Band gaps for a set of crystals that contain gallium

We calculated band gaps for 8 crystals that contain gallium. The method was mTASK, and the program was VASP. These calculations start from structures already relaxed with r2SCAN. No calculation was needed for the mean atomic mass. The formula gives it.

| crystal | structure | band gap (eV) | mean atomic mass (u) |
|---|---|---|---|
| GaN | wurtzite | 2.8 | 41.9 |
| Sc2GaIn2N5 | R3m | 2.8 | 45.9 |
| Al2GaAsP2 | I-4m2 | 2.7 | 43.4 |
| Al3Ga2As5 | I-4m2 | 2.4 | 59.5 |
| GaCuSe2 | I-42d | 1.1 | 72.8 |
| GaSb | P4_2/mnm | 0.7 | 95.7 |
| GaSb | rock salt | 0.0 | 95.7 |
| Ga5Tl3C6 | Pm | 0.0 | 73.8 |

Sorting by the mean atomic mass roughly sorts the crystals by the band gap in reverse. One exception involves GaSb (P4_2/mnm) and Ga5Tl3C6. Of the two, GaSb (P4_2/mnm) has the higher mean atomic mass, 95.7 u to 73.8 u. Its band gap, at 0.7 eV, is larger than the 0.0 eV of Ga5Tl3C6.